# Density of states near the Fermi level and maximum atomic spin moment of films that contain nickel from calculation

We calculate the density of states near the Fermi level and maximum atomic spin moment of 8 films that contain nickel with LDA, using CP2K, and collect the results in the table below. The crystal structures were relaxed with PBE before these calculations.

| crystal | crystal structure | film | DOS within 0.2 eV of the Fermi level (states/eV per atom) | max. spin moment of an atom (μB) |
|---|---|---|---|---|
| CoNiSi2(110) | Pmm2 | 8.7 Å | 0.6 | 0.000 |
| MnNi(110) | P4/mmm | 10.2 Å | 0.7 | 4.048 |
| MnNiP(010) | Pnma | 6.9 Å | 0.8 | 3.731 |
| MnNiGe(11-20) | P6_3/mmc | 6.1 Å | 0.9 | 3.705 |
| FeNi(101) | P4/mmm | 6.2 Å | 1.0 | 2.950 |
| Fe2NiCu(110) | P4/mmm | 3.6 Å | 1.0 | 3.016 |
| MnNi3(111) | Cu3Au type | 6.2 Å | 1.2 | 3.949 |
| FeNi6(100) | C2/m | 4.1 Å | 1.6 | 2.908 |

Knowing the maximum atomic spin moment of a crystal here tells you little about its density of states near the Fermi level. FeNi(101) (2.950 μB) and FeNi6(100) (2.908 μB) hardly differ in maximum atomic spin moment. Their density of states near the Fermi level values, 1.0 states/eV per atom and 1.6 states/eV per atom, differ clearly. The mean maximum atomic spin moment is 3.858 μB for the 4 crystals that contain manganese and 2.219 μB for the rest.